On the net spin moment per atom, mean nearest-neighbour distance and density of states near the Fermi level of films with (001) faces

For 9 films with (001) faces, the net spin moment per atom, mean nearest-neighbour distance and density of states near the Fermi level were calculated with PBEsol using Quantum ESPRESSO 7.5, and the results are gathered in the following table.

```json
[
  {"crystal": "CoNi(001)", "crystal structure": "Fd-3m", "film": "3.5 Å", "net moment per atom (μB)": 1.287, "mean nearest-neighbour distance (Å)": 2.3448, "DOS within 0.2 eV of the Fermi level (states/eV per atom)": 1.343},
  {"crystal": "FeCoP(001)", "crystal structure": "Pnma", "film": "12.9 Å", "net moment per atom (μB)": 0.675, "mean nearest-neighbour distance (Å)": 2.1635, "DOS within 0.2 eV of the Fermi level (states/eV per atom)": 0.676},
  {"crystal": "Co3Ni2(001)", "crystal structure": "C2/m", "film": "3.9 Å", "net moment per atom (μB)": 1.398, "mean nearest-neighbour distance (Å)": 2.3394, "DOS within 0.2 eV of the Fermi level (states/eV per atom)": 1.532},
  {"crystal": "Ni(001)", "crystal structure": "–", "film": "10 Å, Ni at the surface", "net moment per atom (μB)": 0.666, "mean nearest-neighbour distance (Å)": 2.4191, "DOS within 0.2 eV of the Fermi level (states/eV per atom)": 1.650},
  {"crystal": "Ti4CuSi3(001)", "crystal structure": "–", "film": "10 Å, Cu at the surface", "net moment per atom (μB)": 0.151, "mean nearest-neighbour distance (Å)": 2.4385, "DOS within 0.2 eV of the Fermi level (states/eV per atom)": 0.896},
  {"crystal": "FeCo2Pt(001)", "crystal structure": "–", "film": "9 Å, Fe at the surface", "net moment per atom (μB)": 1.725, "mean nearest-neighbour distance (Å)": 2.4467, "DOS within 0.2 eV of the Fermi level (states/eV per atom)": 0.960},
  {"crystal": "YCrO4(001)", "crystal structure": "I4_1/a", "film": "8.4 Å", "net moment per atom (μB)": 0.167, "mean nearest-neighbour distance (Å)": 1.7950, "DOS within 0.2 eV of the Fermi level (states/eV per atom)": 0.438},
  {"crystal": "Co2Cu3(001)", "crystal structure": "Immm", "film": "18.4 Å", "net moment per atom (μB)": 0.683, "mean nearest-neighbour distance (Å)": 2.4113, "DOS within 0.2 eV of the Fermi level (states/eV per atom)": 0.998},
  {"crystal": "CoCuAg(001)", "crystal structure": "–", "film": "11 Å, Ag at the surface", "net moment per atom (μB)": 0.555, "mean nearest-neighbour distance (Å)": 2.4493, "DOS within 0.2 eV of the Fermi level (states/eV per atom)": 0.826}
]
```

The largest mean nearest-neighbour distance in the table is found for CoCuAg(001), namely 2.4493 Å, and the smallest for YCrO4(001), namely 1.7950 Å. For the crystals considered here, knowing the density of states near the Fermi level says little about the mean nearest-neighbour distance, as no consistent relation between them can be seen.